### Product of resistivity and mean free path, basal-plane Drude plasma energy and density of states near the Fermi level of selected crystals that contain boron

The table below lists product of resistivity and mean free path, basal-plane Drude plasma energy and density of states near the Fermi level for 6 crystals that contain boron, calculated with PBE in VASP. Before these calculations, all crystal structures were relaxed with PBEsol. The average atomic mass column is taken from the chemical formula, not computed.

```
crystal  resistivity × mean free path (×10⁻¹⁶ Ω m²)  basal-plane Drude plasma energy (eV)  DOS within 0.2 eV of the Fermi level (states/eV per atom)  mean atomic mass (u)
TaB2                                          5.696                                  9.11                                                       0.32                  67.5
NbB2                                          6.046                                  8.36                                                       0.33                  38.2
VB2                                           7.173                                  5.83                                                       0.39                  24.2
HfB2                                         21.506                                  4.84                                                       0.10                  66.7
ZrB2                                         22.726                                  4.54                                                       0.10                  37.6
TiB2                                         22.679                                  3.70                                                       0.13                  23.2
```

As basal-plane Drude plasma energy goes up, product of resistivity and mean free path mostly goes down: entries with a higher basal-plane Drude plasma energy usually show a smaller product of resistivity and mean free path. ZrB2 and TiB2 do not fit the tendency. The basal-plane Drude plasma energy of ZrB2 is higher (4.54 eV against 3.70 eV), while its product of resistivity and mean free path is larger (22.726 ×10⁻¹⁶ Ω m² against 22.679 ×10⁻¹⁶ Ω m²). Product of resistivity and mean free path ranges from 5.696 ×10⁻¹⁶ Ω m² for TaB2 to 22.726 ×10⁻¹⁶ Ω m² for ZrB2.